Calculations with PET-OMAD-S in UPET 0.3.1 gave the mean nearest-neighbour distance and density shown here. The table contains 18 crystals that contain oxygen. The mean atomic mass was taken from the formula, not from the calculations.

| crystal | structure | mean nearest-neighbour distance (Å) | density (g/cm³) | mean atomic mass (u) |
|---|---|---|---|---|
| Sr4Se3O | Pm-3m | 3.0058 | 4.612 | 75.4 |
| Ca4SeO3 | Pm-3m | 2.5753 | 3.491 | 35.9 |
| HgO | rock salt | 2.4144 | 12.778 | 108.3 |
| SrTa2PbO6 | P4/mmm | 2.1733 | 9.562 | 75.3 |
| Ba2TaBiO6 | R-3 | 2.1670 | 8.111 | 76.1 |
| Ba2ScNbO6 | P4/mmm | 2.1655 | 6.111 | 50.9 |
| Mg3ZnO4 | R-3m | 2.1090 | 4.438 | 25.3 |
| V6Cu2CO | P4/mmm | 2.0886 | 6.616 | 46.1 |
| TaNb3O8 | C222 | 1.9927 | 6.872 | 49.0 |
| Zr2HfTiO8 | P-42m | 1.9849 | 6.958 | 44.7 |
| TaPb2AsO6 | Amm2 | 1.9654 | 8.745 | 76.6 |
| HfTi3O8 | Immm | 1.9554 | 5.755 | 37.5 |
| Co2PdPtO4 | C2/m | 1.9077 | 9.974 | 60.4 |
| Al3Ga3WO12 | R3 | 1.8910 | 6.097 | 35.0 |
| OsO3 | ReO3 type | 1.8640 | 7.635 | 59.6 |
| NbCoO4 | C2/m | 1.8426 | 5.144 | 36.0 |
| TiGeO4 | F-43m | 1.7472 | 2.261 | 30.7 |
| InPO4 | Pnma | 1.6340 | 4.646 | 35.0 |

The density ranges from 2.261 g/cm³ for TiGeO4 to 12.778 g/cm³ for HgO. As a rule, a higher mean atomic mass comes with a higher density. The trend is clear but not strict. Against the trend, the density of Sr4Se3O is lower than that of Zr2HfTiO8, at 4.612 g/cm³ against 6.958 g/cm³. This holds although the mean atomic mass of Sr4Se3O is higher, at 75.4 u against 44.7 u. The less dense crystal is Sr4Se3O, although its atoms are heavier than those of Zr2HfTiO8. The reason is the volume per atom. It is 27.16 Å³ for Sr4Se3O and 10.68 Å³ for Zr2HfTiO8. The mean atomic mass is almost equal for Sr4Se3O (75.4 u) and SrTa2PbO6 (75.3 u). The density is 4.612 g/cm³ for Sr4Se3O and 9.562 g/cm³ for SrTa2PbO6.